Poisson's ratio and volume per atom of crystals of space group P6_3mc

The table below lists the Poisson's ratio and volume per atom of 10 crystals of space group P6_3mc. All values were calculated with GFN1-xTB in tblite 0.8.0.

```
crystal   Poisson's ratio  volume per atom (Å³)
SiSn               0.3564                27.537
In3As2P            0.3702                27.523
In3AsP2            0.3468                27.067
Ga4SbAs3           0.2929                25.262
Ga2InAs3           0.3180                24.506
Ga2InP3            0.2914                23.469
Al3As2P            0.3024                21.500
WSeS               0.2300                17.764
GeC                0.2224                12.423
B4P3N              0.1758                10.297
```

The table shows a tendency for the Poisson's ratio to grow as the volume per atom grows. The tendency does not hold for SiSn and In3As2P. Of the two, SiSn has the larger volume per atom, at 27.537 Å³ compared with 27.523 Å³. Its Poisson's ratio, however, is lower: 0.3564 compared with 0.3702. The Poisson's ratio ranges from 0.1758 for B4P3N to 0.3702 for In3As2P. Averaged over the 5 crystals that contain arsenic, the Poisson's ratio is 0.3261. The remaining crystals average 0.2552.